### Crystals of the Cu3Au type and their computed degree of spin polarisation near the Fermi level and density of states near the Fermi level

I calculated the degree of spin polarisation near the Fermi level and density of states near the Fermi level of 7 crystals of the Cu3Au type with rSCAN, using VASP 6.6.1, and put the results in the table below. I took the crystal structures from an earlier relaxation with PBE and did not relax them again.

```
crystal,degree of spin polarisation (%),DOS within 0.2 eV of the Fermi level (states/eV per atom)
Tb3Al,7.24,0.8
MnPt3,19.67,0.7
MnNi3,31.39,0.5
MnPd3,33.62,0.8
MnZn3,44.47,0.5
FePd3,51.38,0.6
Co3Rh,63.73,0.8
```

The degree of spin polarisation near the Fermi level ranges from 7.24 % for Tb3Al up to 63.73 % for Co3Rh. I can't see any clear relation between the degree of spin polarisation near the Fermi level and the density of states near the Fermi level in this table.